Listed here are 6 crystals that contain selenium together with their net spin moments per atom. The values come from SCAN calculations run in VASP 6.6.1. Structural relaxation was done beforehand, with r2SCAN. Unlike the other columns, the mean atomic mass is taken from the formula, not calculated.

| crystal | mean atomic mass (u) | net moment per atom (μB) |
|---|---|---|
| CrGe2Se3 (Immm) | 72.36 | 0.7 |
| CrGe2Se2S (Immm) | 64.54 | 0.7 |
| CrGe2SeS2 (Immm) | 56.72 | 0.7 |
| V4GaSe8 (F-43m) | 69.64 | 0.4 |
| CoNiSe2 (R-3m) | 68.89 | 0.2 |
| VSe (Cmcm) | 64.96 | 0.0 |

The mean atomic mass of CrGe2Se2S, 64.54 u, is close to the 64.96 u of VSe. Their values of the net spin moment per atom are well apart, 0.7 μB and 0.0 μB. There is no clear connection between the mean atomic mass and the net spin moment per atom of these crystals. The mean net spin moment per atom is 0.7 μB among the 3 crystals that contain germanium and 0.2 μB among those that do not.